### Computed volume per atom, band gap and density for a set of crystals that contain germanium

Calculations with optB88-vdW, carried out in CP2K, gave the volume per atom, band gap and density of 8 crystals that contain germanium shown in the table.

| crystal | structure | volume per atom (Å³) | band gap (eV) | density (g/cm³) |
|---|---|---|---|---|
| TiGeO4 | Cmmm | 10.270 | 1.2 | 4.97 |
| Si2GeC3 | Cm | 13.433 | 0.0 | 3.40 |
| Ni2PdPtSiGe3 | Pm | 15.250 | 0.0 | 9.05 |
| Ti3NbGe2 | I4mm | 16.534 | 0.0 | 6.39 |
| CdGeSn2O4 | Cm | 16.910 | 0.7 | 5.97 |
| PdGeS3 | C2/m | 21.791 | 1.0 | 4.19 |
| SiGeSn2 | Pmm2 | 29.266 | 0.0 | 4.80 |
| GeSb2Te2Se2 | R3m | 30.177 | 0.2 | 5.73 |

The mean band gap was 0.0 eV among the 3 crystals that contain silicon and 0.6 eV among those that did not. No clear relation between the density and the band gap was found in this table. Whether all of these crystals can actually be made was not addressed by the calculations, and some of them exist only on paper.